# Density, lattice parameter b and mean nearest-neighbour distance for a set of crystals of space group Pmma

For 6 crystals of space group Pmma, the table gives density, lattice parameter b and mean nearest-neighbour distance as calculated with PBEsol in ABINIT 10.8.3. The mean atomic mass needs no calculation beyond the formula.

| crystal | density (g/cm³) | b (Å) | mean atomic mass (u) | mean nearest-neighbour distance (Å) |
|---|---|---|---|---|
| Ba2SO | 5.282 | 4.05 | 80.68 | 2.8501 |
| Sr2SO | 4.358 | 3.82 | 55.82 | 2.6899 |
| Pb2SO | 9.102 | 3.79 | 115.61 | 2.6761 |
| Ca2SO | 2.989 | 3.60 | 32.05 | 2.5334 |
| ZrTiO4 | 4.418 | 3.87 | 33.85 | 1.9783 |
| SiC | 3.148 | 3.11 | 20.05 | 1.8275 |

The lattice parameter b is largest for Ba2SO and smallest for SiC, at 4.05 Å and 3.11 Å. A larger lattice parameter b tends to go with a larger mean nearest-neighbour distance. Exceptions exist. For ZrTiO4, the lattice parameter b is 3.87 Å and the mean nearest-neighbour distance 1.9783 Å, for Pb2SO they are 3.79 Å and 2.6761 Å, so the lattice parameter b of ZrTiO4 is larger while its mean nearest-neighbour distance is smaller.